The volume per atom and estimated Vickers hardness shown in the table for 11 crystals of space group Imm2 are not measured but computed, using PET-OMat-S as implemented in UPET.

```
crystal	volume per atom (Å³)	estimated Vickers hardness (GPa)
Ge2Sn5C3	20.910	6.5
Si2Ge7Sn	24.251	6.2
SiGe4Sn	25.248	5.6
SiGe9	23.526	6.7
GaIn2As2P	26.489	4.6
AlGa2As2P	22.706	6.2
In2BSbAs2	25.313	4.9
GaIn2SbAs2	29.686	3.9
AlGa4AsP4	21.400	7.1
InB2Sb3	23.113	5.7
Al7As2P3N2	17.930	7.8
```

Of all the crystals in the table, GaIn2SbAs2 has the largest volume per atom, at 29.686 Å³, whereas Al7As2P3N2 has the smallest volume per atom, at 17.930 Å³. The table suggests that the volume per atom runs against the estimated Vickers hardness, so that a higher estimated Vickers hardness generally goes along with a smaller volume per atom. SiGe9 and AlGa2As2P run against this tendency. SiGe9 has the higher estimated Vickers hardness (6.7 GPa against 6.2 GPa), while its volume per atom of 23.526 Å³ is larger than the 22.706 Å³ of AlGa2As2P. If we separate out the 3 crystals that contain aluminium, their mean volume per atom is 20.679 Å³, while the others average 24.817 Å³.